Here are 12 crystals of space group P2/m with their net spin moment per atom and mean nearest-neighbour distance. Every value comes from a PBE calculation in Quantum ESPRESSO 7.5.

```
crystal       net moment per atom (μB)  mean nearest-neighbour distance (Å)
Mn3MoO8                            0.3                                 1.91
Li4MnCuO4                          0.4                                 1.94
TaNb2VO8                           0.2                                 1.97
Ta3VO8                             0.2                                 1.99
Hf2TaVO8                           0.2                                 2.01
NbCrMo2N4                          0.1                                 2.13
FeMo3N4                            0.4                                 2.13
MnNiO2                             0.0                                 2.15
Co3Cu5                             0.6                                 2.45
MnFeCo2                            2.2                                 2.45
Ti3Al2Cu                           0.1                                 2.71
Co3Ag3Au2Sn4                       0.2                                 2.71
```

There is no clear pattern between mean nearest-neighbour distance and net spin moment per atom across these crystals.